Maximum gap near the Fermi level and maximum atomic spin moment of point defects in crystals that contain nitrogen

So what we're looking at is maximum gap near the Fermi level and maximum atomic spin moment for 15 point defects in crystals that contain nitrogen, all calculated with PBE0@PBE in GPAW 26.7.0. One thing to keep in mind: the structures were relaxed beforehand with a different method, r2SCAN.

<table>
<tr><th>crystal</th><th>crystal structure</th><th>defect</th><th>max. gap near the Fermi level (eV)</th><th>max. spin moment of an atom (μB)</th></tr>
<tr><td>LiH2N</td><td>I-4</td><td>N vacancy, cell of 31 atoms</td><td>3.449</td><td>0.045</td></tr>
<tr><td>AlBN2</td><td>P3m1</td><td>Si-doped, cell of 36 atoms</td><td>2.985</td><td>0.121</td></tr>
<tr><td>AlGa2N3</td><td>Imm2</td><td>N vacancy (next to 1 Al and 3 Ga), cell of 29 atoms</td><td>2.273</td><td>0.122</td></tr>
<tr><td>SrMg2N2</td><td>P4mm</td><td>N interstitial, cell of 31 atoms</td><td>1.951</td><td>0.146</td></tr>
<tr><td>Ta3NbN4O4</td><td>Cm</td><td>12.5% C</td><td>1.747</td><td>0.165</td></tr>
<tr><td>Si2GeN4</td><td>Pm</td><td>Sb-doped, cell of 28 atoms</td><td>2.128</td><td>0.168</td></tr>
<tr><td>SiGe5N8</td><td>I-4</td><td>N interstitial, cell of 29 atoms</td><td>2.352</td><td>0.174</td></tr>
<tr><td>Ca2BrN</td><td>R-3m</td><td>Ca vacancy, cell of 27 atoms</td><td>2.386</td><td>0.190</td></tr>
<tr><td>LiNO3</td><td>R-3c</td><td>F-doped, cell of 30 atoms</td><td>3.856</td><td>0.199</td></tr>
<tr><td>ZnH8Br2N4</td><td>C2/m</td><td>Si-doped, cell of 30 atoms</td><td>2.320</td><td>0.213</td></tr>
<tr><td>TaNO</td><td>P2_1/c</td><td>P-doped, cell of 24 atoms</td><td>1.782</td><td>0.218</td></tr>
<tr><td>AlN</td><td>zinc blende</td><td>Al vacancy, cell of 53 atoms</td><td>1.843</td><td>0.225</td></tr>
<tr><td>Si5GeN8</td><td>Pm</td><td>C-doped, cell of 28 atoms</td><td>3.076</td><td>0.225</td></tr>
<tr><td>H4NF</td><td>P6_3mc</td><td>C-doped, cell of 36 atoms</td><td>4.508</td><td>0.262</td></tr>
<tr><td>GaInN2</td><td>P3m1</td><td>In vacancy, cell of 35 atoms</td><td>1.139</td><td>0.271</td></tr>
</table>

Maximum gap near the Fermi level and maximum atomic spin moment don't seem to be connected in any clear way for these crystals. Take the 3 crystals that contain hydrogen. Their mean maximum gap near the Fermi level is 3.426 eV. For the remaining crystals it's 2.293 eV. Among these crystals, C-doped H4NF has the largest maximum gap near the Fermi level, 4.508 eV, while the In vacancy in GaInN2 has the smallest, 1.139 eV.